## Exercise: work function and density of states near the Fermi level for a set of films that contain antimony

We begin with a table of 8 films that contain antimony, giving the work function and density of states near the Fermi level of each as calculated with r2SCAN+SOC in the unnamed program. It should be borne in mind that the atomic positions and cell shapes come from a prior relaxation with r2SCAN.

```
crystal          crystal structure    film  work function (eV)  DOS within 0.2 eV of the Fermi level (states/eV per atom)
Sb3Te2(10-11)                 R-3m  10.9 Å               4.826                                                        0.3
InAu3Sb2(110)               I4/mmm   5.6 Å               4.529                                                        0.6
Nb2SbC(11-20)             P6_3/mmc   6.6 Å               4.077                                                        0.6
SrCu2Sb2(110)               P4/nmm   9.0 Å               4.067                                                        0.4
ThSbTe(100)                 P4/nmm   6.6 Å               3.665                                                        0.4
Zr6ZnSb2(10-10)              P-62m  19.8 Å               3.662                                                        0.8
Zr2Sb(100)                  I4/mmm   6.1 Å               3.554                                                        1.3
Sc2Sb(101)                  P4/nmm  11.0 Å               2.768                                                        1.3
```

Crystals with a larger work function tend, on the whole, to have a lower density of states near the Fermi level. Compare InAu3Sb2(110) with SrCu2Sb2(110). The work function of InAu3Sb2(110) is larger (4.529 eV against 4.067 eV), while its density of states near the Fermi level is higher (0.6 states/eV per atom against 0.4 states/eV per atom).